Distance to the site's neighbours, change in volume per atom and maximum gap near the Fermi level of point defects in crystals that contain zinc

All values below are calculated results, not measurements: distance to the site's neighbours, change in volume per atom and maximum gap near the Fermi level of 12 point defects in crystals that contain zinc, obtained with HISS using the unnamed code.

```
crystal,crystal structure,defect,mean distance to neighbours (Å),change in volume (%),max. gap near the Fermi level (eV)
Zn2Sn2SbAs3,C2,"Hg-doped, cell of 32 atoms",2.6453,1.3,0.74
ZnSnAs2,I-42d,"Si-doped, cell of 32 atoms",2.3859,-1.9,1.30
ZnS,P6_3mc,6.25% Sn,2.6812,3.3,2.00
ZnTe,zinc blende,"Ir-doped, cell of 32 atoms",2.6412,0.0,1.57
ZnGeO3,Pnma,"S-doped, cell of 40 atoms",2.2220,3.7,4.41
Cu2ZnSnSe4,I-42m,"Nb-doped, cell of 40 atoms",2.4766,-0.3,1.46
InGaZnO4,R3m,"Co-doped, cell of 28 atoms",1.9728,-3.5,4.38
Cu2ZnSnS4,I-42m,"Ge-doped, cell of 32 atoms",2.5708,2.3,1.08
TiZnO3,R-3,12.5% Cd,2.2474,1.8,5.65
ZnAl2O4,spinel,"Ga-doped, cell of 56 atoms",1.9641,0.6,7.12
ZnWO4,P2/c,"Hf-doped, cell of 24 atoms",2.0810,1.0,5.00
ZnGeAs2,I-42d,"Si-doped, cell of 40 atoms",2.3595,-0.5,1.60
```

Sorting by maximum gap near the Fermi level roughly reverses the order by distance to the site's neighbours, with a larger maximum gap near the Fermi level usually meaning a smaller distance to the site's neighbours. ZnS with 6.25% Sn goes against this: its maximum gap near the Fermi level is larger than that of Si-doped ZnSnAs2 (2.00 eV against 1.30 eV), yet its distance to the site's neighbours is larger (2.6812 Å against 2.3859 Å).